Every value in the table below is a calculated one: MACE was used with MACE-MPA-0 to obtain the maximum zone-centre phonon frequency without LO shift, shear modulus, bulk modulus and mean nearest-neighbour distance of 13 crystals that contain titanium.

| crystal | structure | max. phonon at Γ, no LO shift (cm⁻¹) | shear modulus (GPa) | bulk modulus (GPa) | mean nearest-neighbour distance (Å) |
|---|---|---|---|---|---|
| TiZn3 | Cu3Au type | 222 | 62.5 | 117.51 | 2.78 |
| HfTi3Se8 | C2/m | 235 | 33.6 | 43.94 | 2.54 |
| TiVGe | I4/mmm | 274 | 76.8 | 151.18 | 2.59 |
| Ti3V2Ge3 | P6_3/mcm | 280 | 72.5 | 160.34 | 2.57 |
| Ti3AlNi4 | Im-3m | 289 | 23.7 | 141.74 | 2.58 |
| TiTa2Al9 | Fmmm | 373 | 106.3 | 151.74 | 2.67 |
| TiTa2Si6 | C222 | 409 | 149.0 | 222.19 | 2.56 |
| Ti5NbO10 | Amm2 | 534 | 32.7 | 141.23 | 1.95 |
| TiTaB2 | P4/mmm | 566 | 145.4 | 236.74 | 2.27 |
| TiNbO4 | P-42_1m | 581 | 74.0 | 195.20 | 2.01 |
| TiNb3O8 | Cmmm | 613 | 82.0 | 228.67 | 2.01 |
| Ti4CN3 | C2/m | 649 | 192.9 | 271.38 | 2.11 |
| YTiSO6 | P312 | 667 | 65.4 | 143.22 | 1.83 |

A larger mean nearest-neighbour distance and a lower maximum zone-centre phonon frequency without LO shift tend to go together in these crystals, even if not every crystal fits the pattern. Look at TiTa2Al9 and HfTi3Se8 to see that the rule is not strict: TiTa2Al9 has a larger mean nearest-neighbour distance (2.67 Å against 2.54 Å), but a higher maximum zone-centre phonon frequency without LO shift (373 cm⁻¹ against 235 cm⁻¹). YTiSO6 stands out with the highest maximum zone-centre phonon frequency without LO shift in the table (667 cm⁻¹), while the lowest maximum zone-centre phonon frequency without LO shift belongs to TiZn3 (222 cm⁻¹). The 4 crystals that contain oxygen have a mean maximum zone-centre phonon frequency without LO shift of 599 cm⁻¹, while the rest average 366 cm⁻¹.